The table lists 7 crystals that contain nickel with their maximum atomic spin moment, volume per atom, degree of spin polarisation near the Fermi level and Fermi velocity. We calculated these values with PBE, using the unnamed code. PBE usually gives volumes slightly larger than measured. Densities are therefore slightly too low.

```
crystal  structure  max. spin moment of an atom (μB)  volume per atom (Å³)  degree of spin polarisation (%)  mean Fermi velocity (×10⁵ m/s)
Fe2NiRu     P4/mmm                               2.7                  12.4                               25                           1.863
NiPt2Ru     P4/mmm                               0.4                  14.3                               25                           2.563
Ni3Ir         R-3m                               0.7                  12.2                               43                           2.359
VNi2Sb     Heusler                               1.4                  14.0                               58                           2.027
Fe2NiAu       P2/m                               2.8                  13.3                               62                           3.390
FeNi3       I4/mmm                               2.8                  11.1                               68                           2.378
FeNi3         R-3m                               2.6                  11.1                               70                           2.694
```

We observe an inverse trend between the degree of spin polarisation near the Fermi level and the volume per atom. Exceptions may occur. VNi2Sb and Fe2NiRu run against this trend. VNi2Sb has the higher degree of spin polarisation near the Fermi level (58 % against 25 %). Yet its volume per atom is larger (14.0 Å³ against 12.4 Å³).

The comparison of Fe2NiAu with Ni3Ir gives another counterexample. For Fe2NiAu, the degree of spin polarisation near the Fermi level is 62 %, and for Ni3Ir, it is 43 %. Despite the higher degree of spin polarisation near the Fermi level, Fe2NiAu has a volume per atom of 13.3 Å³, which is larger than the 12.2 Å³ of Ni3Ir. For the 4 crystals that contain iron, the volume per atom averages 12.0 Å³. For the others, it averages 13.5 Å³.